Electron affinity and band gap in a set of films that contain lead

We calculated the electron affinity and band gap of 13 films that contain lead with HSE06, using VASP 6.6.1, and the results are collected in the table. The structures used here were not relaxed with the same method. They had been relaxed earlier with r2SCAN.

```json
[
  {"crystal": "CdPb4Te4S(11-20)", "crystal structure": "R3m", "film": "8.8 Å", "electron affinity (eV)": 3.56, "band gap (eV)": 1.610},
  {"crystal": "Pb2TeS(11-20)", "crystal structure": "R-3m", "film": "6.5 Å", "electron affinity (eV)": 4.36, "band gap (eV)": 0.237},
  {"crystal": "PbHBrO(100)", "crystal structure": "Pnma", "film": "7.3 Å", "electron affinity (eV)": 3.29, "band gap (eV)": 3.892},
  {"crystal": "SnPbTe2(110)", "crystal structure": "P4/mmm", "film": "12.7 Å", "electron affinity (eV)": 3.39, "band gap (eV)": 1.104},
  {"crystal": "SnPbTeS(100)", "crystal structure": "Pmmn", "film": "8.7 Å", "electron affinity (eV)": 3.50, "band gap (eV)": 0.978},
  {"crystal": "SnPb2Se3(100)", "crystal structure": "I4/mmm", "film": "8.6 Å", "electron affinity (eV)": 3.54, "band gap (eV)": 1.361},
  {"crystal": "Pb3Se2S(001)", "crystal structure": "Immm", "film": "12.8 Å", "electron affinity (eV)": 3.55, "band gap (eV)": 1.489},
  {"crystal": "PbSe2(100)", "crystal structure": "I4/mcm", "film": "6.4 Å", "electron affinity (eV)": 4.84, "band gap (eV)": 0.381},
  {"crystal": "Sn2Pb3Se4S(11-20)", "crystal structure": "R3m", "film": "6.4 Å", "electron affinity (eV)": 3.76, "band gap (eV)": 0.914},
  {"crystal": "PbS(001)", "crystal structure": "rock salt", "film": "14.9 Å", "electron affinity (eV)": 3.28, "band gap (eV)": 1.366},
  {"crystal": "PbTe(010)", "crystal structure": "NiAs type", "film": "15.5 Å", "electron affinity (eV)": 4.15, "band gap (eV)": 0.828},
  {"crystal": "CdPb4Te5(110)", "crystal structure": "I4/m", "film": "7.1 Å", "electron affinity (eV)": 3.24, "band gap (eV)": 1.464},
  {"crystal": "SnPb4Te5(11-20)", "crystal structure": "R-3m", "film": "9.1 Å", "electron affinity (eV)": 3.71, "band gap (eV)": 1.249}
]
```

If we compare the electron affinity with the band gap, the one generally rises as the other falls, though not in every case. The tendency does not always hold. For CdPb4Te4S(11-20) the electron affinity is 3.56 eV, for SnPbTe2(110) it is 3.39 eV. The band gap of CdPb4Te4S(11-20) is 1.610 eV, which is larger than the 1.104 eV of SnPbTe2(110).